**Crystals of space group Cm that contain selenium, computed effective hole mass and effective electron mass**

The table below lists the effective hole mass and effective electron mass of 11 crystals of space group Cm that contain selenium, calculated with r2SCAN+D3(BJ) in VASP 6.6.1.

| crystal | hole mass (mₑ) | electron mass (mₑ) |
|---|---|---|
| In4Sb4SeS3 | 0.93 | 0.39 |
| Hg4Se3S | 0.71 | 0.34 |
| Ga3In3Te4Se2 | 0.41 | 0.25 |
| AlGa2In3Se3S3 | 0.39 | 0.20 |
| ZrHf3Se3S5 | 0.31 | 0.59 |
| Ga7InSe8 | 0.30 | 0.14 |
| Al2GaTl3TeSe5 | 0.26 | 0.14 |
| In4Se3S | 0.26 | 0.13 |
| Ga3In3TeSe5 | 0.26 | 0.13 |
| In6Se5S | 0.25 | 0.13 |
| Bi3SbTe3SeS2 | 0.16 | 0.15 |

There is a general tendency for the effective electron mass to be larger in crystals whose effective hole mass is larger. In4Se3S and Bi3SbTe3SeS2 run against this tendency. In4Se3S has the larger effective hole mass of the two (0.26 mₑ against 0.16 mₑ), yet its effective electron mass is smaller (0.13 mₑ against 0.15 mₑ).